Calculated values of Grüneisen parameter and maximum zone-centre phonon frequency without LO shift are given below for 19 crystals of two elements. All calculations were performed with PBEsol in VASP.

```
crystal     structure  Grüneisen parameter at 300 K  max. phonon at Γ, no LO shift (cm⁻¹)
SiC             P-6m2                         0.577                                   887
Ga2O3            R-3c                         1.424                                   670
CaSi2          P4_332                         1.277                                   459
TaP2             C2/m                         1.155                                   450
WSi2           P6_222                         1.844                                   419
Al3W2          I4/mmm                         1.412                                   356
V2Al           I4/mmm                         1.177                                   354
HfMo2     cubic Laves                         1.433                                   348
Al3Cu          I4/mmm                         2.365                                   342
VMo         CsCl type                         1.636                                   301
NbAs2            C2/m                         1.314                                   296
NiRu3           P-6m2                         2.015                                   285
BaPd5          P6/mmm                         1.829                                   233
TaW2           I4/mmm                         1.645                                   210
ScIn3      Cu3Au type                         2.023                                   190
CdPt           P4/mmm                         2.576                                   177
Rb2O     antifluorite                         1.970                                   176
CaHg        CsCl type                         1.728                                   134
CaHg2          P6/mmm                         2.172                                   128
```

Where the maximum zone-centre phonon frequency without LO shift is higher, the Grüneisen parameter is usually smaller. An exception is seen for Al3Cu and CaHg: Al3Cu has the higher maximum zone-centre phonon frequency without LO shift of the two (342 cm⁻¹ against 134 cm⁻¹), yet its Grüneisen parameter is larger (2.365 against 1.728). Against the tendency as well, a Grüneisen parameter of 1.844 is computed for WSi2, which is larger than the 1.314 of NbAs2, although the maximum zone-centre phonon frequency without LO shift of WSi2 (419 cm⁻¹) is higher than that of NbAs2 (296 cm⁻¹). A similar maximum zone-centre phonon frequency without LO shift, 348 cm⁻¹ for HfMo2 and 342 cm⁻¹ for Al3Cu, is accompanied by a clearly different Grüneisen parameter: 1.433 and 2.365 respectively. Of the listed crystals, CdPt has the largest Grüneisen parameter, at 2.576, and SiC the smallest, at 0.577. Among the listed crystals, 3 contain silicon. Their mean Grüneisen parameter is 1.233, compared with 1.742 for the rest.